**A comparison of mean nearest-neighbour distances in crystals of four elements**

The table below lists the mean nearest-neighbour distances of 17 crystals of four elements, calculated with SevenNet-l3i5 in SevenNet. Unlike the other columns, the mean atomic mass is not a result of the calculations but is obtained from the formula of each crystal.

| crystal | mean atomic mass (u) | mean nearest-neighbour distance (Å) |
|---|---|---|
| Na3Ga2Tl3N6 (P-6) | 64.7 | 2.0717 |
| Zn5Sn2SeS6 (R3m) | 59.7 | 2.4288 |
| ZrHf2TiO8 (Amm2) | 52.0 | 2.0043 |
| YScSi2O7 (C2) | 27.5 | 1.7416 |
| Pd3PtGe2Sn2 (Pm) | 112.1 | 2.6164 |
| MnCoCu3Pd3 (Pmm2) | 78.0 | 2.5996 |
| AlWSe2S2 (Cmmm) | 72.1 | 2.4049 |
| Ga3InSbN3 (Cm) | 61.0 | 2.0433 |
| LaHfNO2 (Pmma) | 72.7 | 2.1664 |
| HfSi2PbO8 (Cmm2) | 47.5 | 1.8523 |
| BaCoCuAs2 (I-4m2) | 81.9 | 2.6022 |
| CuCSN (P6_3mc) | 30.4 | 1.4772 |
| In2Ag2S3O (Pm) | 69.7 | 2.3427 |
| K2TaNbO6 (C2) | 44.8 | 2.1258 |
| Ba2LaTaO6 (R-3) | 69.1 | 2.2058 |
| TiNbAl4Ni2 (Pmm2) | 45.8 | 2.5465 |
| CrFeCu2Sb2 (P4mm) | 79.7 | 2.6738 |

- The mean nearest-neighbour distance ranges from 1.4772 Å for CuCSN to 2.6738 Å for CrFeCu2Sb2.
- For most pairs of crystals in the table, the one with the larger mean nearest-neighbour distance also has the higher mean atomic mass.
- An exception is TiNbAl4Ni2. Its mean nearest-neighbour distance (2.5465 Å) is larger than that of Na3Ga2Tl3N6 (2.0717 Å), yet its mean atomic mass, 45.8 u, is lower than the 64.7 u of Na3Ga2Tl3N6.
- Zn5Sn2SeS6 and LaHfNO2 likewise do not follow the tendency. Zn5Sn2SeS6 shows the larger mean nearest-neighbour distance, 2.4288 Å compared with 2.1664 Å for LaHfNO2, but its mean atomic mass, 59.7 u, is lower than the 72.7 u of LaHfNO2.
- For Pd3PtGe2Sn2 the mean nearest-neighbour distance is 2.6164 Å, for MnCoCu3Pd3 it is 2.5996 Å, practically the same. Their mean atomic mass, however, is 112.1 u and 78.0 u respectively.

Whether all of these crystals can actually be made is not shown by calculations of this kind, and some of them exist only on paper.